# Table of density and elastic constant C44 for crystals that contain barium

We consider 8 crystals that contain barium. Their density and elastic constant C44 were calculated with SevenNet 0.13.0 at the SevenNet-0 level and are listed below.

```
crystal	density (g/cm³)	C44 (GPa)
Ba2TiTaO6 (Fm-3m)	7.257	84.47
Rb2Ba3Sr3 (R3m)	2.764	5.42
Ba2TeO (R-3m)	5.492	14.37
Ba2TaSnO6 (P4/mmm)	7.466	59.84
Ba2ZrTaO6 (Fm-3m)	7.226	59.81
Ba2HfTaO6 (Fm-3m)	8.355	61.71
Ba4MgCdSn2 (R-3m)	4.910	6.10
BaCaFeH6 (F-43m)	3.703	9.11
```

As the elastic constant C44 increases, the density mostly increases too. An exception is Ba2TiTaO6. Its elastic constant C44 of 84.47 GPa exceeds the 59.84 GPa of Ba2TaSnO6, but its density, 7.257 g/cm³, is lower than that of Ba2TaSnO6, 7.466 g/cm³. A mean elastic constant C44 of 66.46 GPa is found for the 4 crystals that contain tantalum, compared with 8.75 GPa for the rest.